# Computed defect formation energy, maximum gap near the Fermi level, maximum atomic spin moment and maximum shift of a host atom of niobium vacancies

The following table gives calculated defect formation energy, maximum gap near the Fermi level, maximum atomic spin moment and maximum shift of a host atom for 7 niobium vacancies. The calculations used PBE as implemented in the unnamed code.

\begin{tabular}{lrrrrrr}
\hline
crystal & crystal structure & defect & defect formation energy (eV) & max. gap near the Fermi level (eV) & max. spin moment of an atom (μB) & max. shift of a host atom (Å) \\
\hline
NbPO5 & P4/nmm & Nb vacancy, cell of 27 atoms & 17.904 & 2.26 & 1.558 & 0.5 \\
NaLiTaNbO6 & R3 & Nb vacancy, cell of 39 atoms & 16.985 & 2.13 & 0.563 & 0.5 \\
Na2TaNbO6 & R3 & Nb vacancy, cell of 39 atoms & 16.884 & 3.08 & 0.710 & 0.3 \\
LaYNb2O8 & C2 & Nb vacancy (site 2 of 2), cell of 23 atoms & 16.665 & 3.11 & 0.985 & 0.5 \\
Ba3Nb2ZnO9 & P-3m1 & Nb vacancy, cell of 29 atoms & 15.494 & 1.92 & 0.801 & 0.3 \\
KNbO3 & P4mm & Nb vacancy, cell of 29 atoms & 13.150 & 1.96 & 0.537 & 0.9 \\
NbCu3Se3S & R3m & Nb vacancy, cell of 31 atoms & 5.268 & 0.92 & 0.101 & 0.2 \\
\hline
\end{tabular}

On the whole, the maximum atomic spin moment increases with the defect formation energy, though the trend admits exceptions. Take the Nb vacancy in NaLiTaNbO6 and the Nb vacancy in LaYNb2O8. The defect formation energy of the Nb vacancy in NaLiTaNbO6 is higher, 16.985 eV against 16.665 eV, but its maximum atomic spin moment, 0.563 μB, is smaller than that of the Nb vacancy in LaYNb2O8, 0.985 μB. The energies listed apply to neutral defects, taking the pure elements as the source and sink of exchanged atoms.